Each of the 13 crystals of space group P-3m1 that contain titanium in this table has its basal-plane Drude plasma energy, lattice parameter a and density given, calculated with PBEsol in VASP.

```
crystal   basal-plane Drude plasma energy (eV)   a (Å)  density (g/cm³)
Sc2TiRu3                                   6.2  4.4099              8.0
KTiS2                                      3.7  3.5196              3.1
LiTiS2                                     4.6  3.3833              3.2
TiAgS2                                     4.2  3.4509              5.5
Ti2VFe3                                    3.9  4.0800              7.2
Ti2VC2N                                    4.6  2.9813              5.5
LiTiO2                                     5.4  2.8456              4.0
ZrTi2C3                                    3.4  3.1376              5.7
HfTi                                       3.8  3.0457              9.8
Zr2TiN3                                    7.1  3.1485              6.9
Zr2TiC3                                    3.2  3.2266              6.2
LiTiSe2                                    4.1  3.5612              5.0
Ti3Cu2Mo                                   3.8  4.3384              7.1
```

The basal-plane Drude plasma energy ranges from 3.2 eV for Zr2TiC3 up to 7.1 eV for Zr2TiN3. Between the basal-plane Drude plasma energy and the lattice parameter a there is no clear pattern here. Down one group of the periodic table: LiTiO2 5.4 eV, LiTiS2 4.6 eV, LiTiSe2 4.1 eV. The basal-plane Drude plasma energy goes down at each step.